For 8 crystals that contain phosphorus, we calculated the band gap and effective hole mass with PBE, using VASP 6.6.1. The results are collected in the following table. The column with the mean atomic mass needs no calculation, since the formula alone determines it.

```
crystal              band gap (eV)  mean atomic mass (u)  hole mass (mₑ)
Ga7As5P2 (R3m)                0.45                    66             0.1
Al3Ga3As4P2 (P-4m2)           1.16                    54             0.2
AlGa2In3P6 (Cm)               0.84                    58             0.2
Al12Sb3As8P (Cm)              1.27                    55             0.2
AlGa5P6 (R3)                  1.39                    47             0.3
Ca4SbPO (I4mm)                1.17                    47             0.3
YPS4 (I-4)                    1.81                    41             0.9
K2Zn3P2I2 (Ima2)              2.29                    66             0.9
```

Crystals with a larger band gap mostly have a larger effective hole mass as well. This does not hold for Al12Sb3As8P and Ca4SbPO. The band gap of Al12Sb3As8P is larger (1.27 eV against 1.17 eV), but its effective hole mass of 0.2 mₑ is smaller than the 0.3 mₑ of Ca4SbPO. Splitting the table helps here: the 4 crystals that contain gallium have an average band gap of 0.96 eV, the other crystals one of 1.64 eV. Looking at the band gap column, the values range from 0.45 eV for Ga7As5P2 up to 2.29 eV for K2Zn3P2I2.